For 8 crystals that contain germanium, the minimum direct gaps were computed at the GLLB-SC level with GPAW. The values are given in the table. Prior to these calculations, the structures were relaxed with PBE. Values of the mean atomic mass were taken from the formula of each crystal rather than from the calculations.

```
crystal          minimum direct gap (eV)  mean atomic mass (u)
SiGeO4 (C222_1)                    7.199                 27.45
SiGe (Pmna)                        0.970                 50.36
SiGe (Pmm2)                        1.053                 50.36
WGeO5 (I4mm)                       3.951                 48.07
GeSnTe2 (Pm)                       0.356                111.63
SiGe4 (C2/m)                       0.578                 63.72
Si7Ge (Cmm2)                       0.737                 33.65
Ge5SnN8 (R-3m)                     1.983                 42.42
```

Across the table, the minimum direct gap mostly decreased where the mean atomic mass increased. The tendency did not hold for SiGe (Pmm2) compared with Si7Ge: with a higher mean atomic mass (50.36 u against 33.65 u), SiGe (Pmm2) had a larger minimum direct gap, 1.053 eV against 0.737 eV. The minimum direct gap ranged from 0.356 eV for GeSnTe2 to 7.199 eV for SiGeO4.